The density of states near the Fermi level and formation energy of crystals of space group I4_1/amd

Below, the density of states near the Fermi level and formation energy of 19 crystals of space group I4_1/amd are shown. These values were obtained from PBEsol calculations in VASP.

```
crystal   DOS within 0.2 eV of the Fermi level (states/eV per atom)  formation energy (eV/atom)
Li2AgSn2                                                       0.24                       −0.35
InAgSe2                                                        0.26                       −0.32
NiAg                                                           1.20                        0.26
Al2Ni                                                          0.41                       −0.39
TcO2                                                           0.78                       −1.30
Ti2N                                                           0.42                       −1.47
Ge2C                                                           0.19                        0.59
LiFeSe2                                                        0.97                       −0.50
BaGe2                                                          0.37                       −0.54
Al2Cu                                                          0.33                       −0.10
Sn2N                                                           0.42                        0.35
CaSi2                                                          0.26                       −0.42
Ru2N                                                           1.22                        0.39
ZrSe2                                                          0.12                       −1.20
Si2C                                                           0.22                        0.17
ScAlAs2                                                        0.20                       −0.72
Al2Co                                                          0.59                       −0.36
AuO2                                                           0.39                        0.19
ZrHfN2                                                         0.30                       −1.98
```

The density of states near the Fermi level and the formation energy are not related in any clear way here. Of all entries, the density of states near the Fermi level of Ru2N is highest (1.22 states/eV per atom). That of ZrSe2 is lowest (0.12 states/eV per atom).